### Calculated elastic constant C12 and band gap of crystals of space group P-4m2 that contain tin

Calculations with PBEsol in GPAW gave the elastic constant C12 and band gap shown here for 6 crystals of space group P-4m2 that contain tin.

```
crystal,C12 (GPa),band gap (eV)
TiSnC2,71.7,0.65
SiGe2Sn,27.4,0.00
GeSnPb2,21.0,0.00
Si11Sn,33.5,0.18
Ge3Sn,23.9,0.00
Si7Ge8Sn,25.6,0.21
```

A higher elastic constant C12 mostly goes with a larger band gap in this set. An exception is SiGe2Sn: its elastic constant C12 is higher than that of Si7Ge8Sn (27.4 GPa against 25.6 GPa), but its band gap is smaller (0.00 eV against 0.21 eV).

The band gaps given here, calculated with PBEsol, are expected to be smaller than measured band gaps in most cases.